We have now calculated the distance to the site's neighbours, density of states near the Fermi level and substitution energy for 14 aluminium-doped crystals that contain carbon, using r2SCAN in the unnamed plane-wave code, and the results are collected in the table.

| crystal | crystal structure | defect | mean distance to neighbours (Å) | DOS within 0.4 eV of the Fermi level (states/eV per atom) | substitution energy (eV) |
|---|---|---|---|---|---|
| WMoSi2C4 | P3m1 | Al-doped, cell of 32 atoms | 1.997 | 0.4 | 0.57 |
| GeSn6C5 | P3m1 | Al-doped, cell of 36 atoms | 1.941 | 0.1 | -2.11 |
| MoSiC | I4mm | Al-doped, cell of 27 atoms | 2.563 | 0.5 | -2.40 |
| Ga2Mo2C | P6_3/mmc | Al-doped, cell of 40 atoms | 2.889 | 0.4 | 0.01 |
| Si9GeC2 | Cm | Al-doped, cell of 24 atoms | 1.973 | 0.1 | 0.33 |
| GeSn2C | Cm | Al-doped, cell of 36 atoms | 2.006 | 0.1 | -0.92 |
| Si5Ge5SnC | Pm | Al-doped, cell of 24 atoms | 2.399 | 0.1 | -1.17 |
| Nb2GaC | P6_3/mmc | Al-doped, cell of 32 atoms | 2.986 | 0.4 | 0.08 |
| Ti3SiC2 | P6_3/mmc | Al-doped, cell of 48 atoms | 2.757 | 0.3 | 0.29 |
| Si2Ge2SnC | Cm | Al-doped, cell of 36 atoms | 2.324 | 0.1 | -1.18 |
| MoSiC2 | P6_3mc | Al-doped, cell of 32 atoms | 2.001 | 0.4 | 0.10 |
| Ta3Nb2C5 | R-3m | Al-doped, cell of 40 atoms | 2.191 | 0.3 | 1.75 |
| Si4GeC2 | R3m | Al-doped, cell of 42 atoms | 2.319 | 0.2 | 0.78 |
| WMoSi4C6 | P3m1 | Al-doped, cell of 48 atoms | 1.998 | 0.3 | 0.34 |

As far as this table goes, the distance to the site's neighbours and the substitution energy look unrelated. The defects are neutral, and their energies are for atoms exchanged with the pure elements.